## Elastic constant C44 and Young's modulus for a set of crystals of space group Fm-3m

The table lists the elastic constant C44 and Young's modulus of 12 crystals of space group Fm-3m, calculated with MACE-MPA-0 in MACE 0.3.16.

```
crystal,C44 (GPa),Young's modulus (GPa)
BaSr3,11.3,11.6
NaCd3,23.8,24.8
Li3Ga,27.1,35.6
Cs2NaCrF6,24.1,48.0
Sr2NbAgO6,47.7,63.7
ZrCoF6,13.6,71.1
Ca2MgOsO6,29.7,119.3
La2ScGaO6,23.4,120.2
BaCaZr2O6,69.4,214.4
BaCaHf2O6,82.4,240.7
BaCaTi2O6,112.9,266.0
LuAl2BiO6,140.0,304.9
```

A higher Young's modulus is mostly accompanied by a higher elastic constant C44 in this table. An exception is ZrCoF6: its Young's modulus is higher than that of Li3Ga (71.1 GPa against 35.6 GPa), yet its elastic constant C44 is lower (13.6 GPa against 27.1 GPa). A further exception is La2ScGaO6: its Young's modulus of 120.2 GPa is higher than that of Sr2NbAgO6 (63.7 GPa), yet its elastic constant C44 of 23.4 GPa is lower than that of Sr2NbAgO6 (47.7 GPa). Among the listed crystals, the elastic constant C44 is highest for LuAl2BiO6 (140.0 GPa) and lowest for BaSr3 (11.3 GPa). The elastic constant C44 in the series BaCaTi2O6 112.9 GPa, BaCaZr2O6 69.4 GPa, BaCaHf2O6 82.4 GPa, where only one element changes down its group, shows no monotonic trend.